The mean nearest-neighbour distance, longitudinal speed of sound, product of resistivity and mean free path and Fermi velocity of crystals of space group Pmm2

Here the calculated mean nearest-neighbour distance, longitudinal speed of sound, product of resistivity and mean free path and Fermi velocity are shown for 13 crystals of space group Pmm2. The values come from PBEsol calculations carried out in the unnamed code.

| crystal | mean nearest-neighbour distance (Å) | longitudinal speed of sound (km/s) | resistivity × mean free path (×10⁻¹⁶ Ω m²) | mean Fermi velocity (×10⁵ m/s) |
|---|---|---|---|---|
| NbVCN | 2.13 | 8.78 | 9.046 | 2.8 |
| WMoN2 | 2.16 | 6.90 | 6.191 | 5.6 |
| TiWC2 | 2.16 | 6.84 | 8.542 | 2.7 |
| HfNbN2 | 2.23 | 6.92 | 11.285 | 3.4 |
| Mo2SiC | 2.27 | 7.04 | 12.046 | 4.1 |
| W2SiC | 2.28 | 5.49 | 13.965 | 3.4 |
| TiWSiC | 2.28 | 5.98 | 10.799 | 2.4 |
| TaWSiC | 2.30 | 5.47 | 14.655 | 4.1 |
| CuIrMo2 | 2.68 | 5.78 | 8.991 | 3.9 |
| PtRuW2 | 2.72 | 5.44 | 8.333 | 4.3 |
| AgPtW2 | 2.73 | 4.75 | 13.160 | 4.0 |
| PtIrW2 | 2.73 | 5.37 | 10.359 | 5.5 |
| AgIrW2 | 2.75 | 5.07 | 9.978 | 3.9 |

The highest longitudinal speed of sound in the table belongs to NbVCN (8.78 km/s), and the lowest to AgPtW2 (4.75 km/s). Across most of the table, the crystals with a higher longitudinal speed of sound are the ones with a smaller mean nearest-neighbour distance. One exception is Mo2SiC compared with TiWC2: its longitudinal speed of sound is higher, 7.04 km/s against 6.84 km/s, but its mean nearest-neighbour distance of 2.27 Å is larger than the 2.16 Å of TiWC2. The 3 crystals that contain nitrogen have a mean longitudinal speed of sound of 7.53 km/s, against 5.72 km/s for the rest. Not every crystal considered here is necessarily one that can be made, and calculations like these do not settle the question. Some exist only on paper.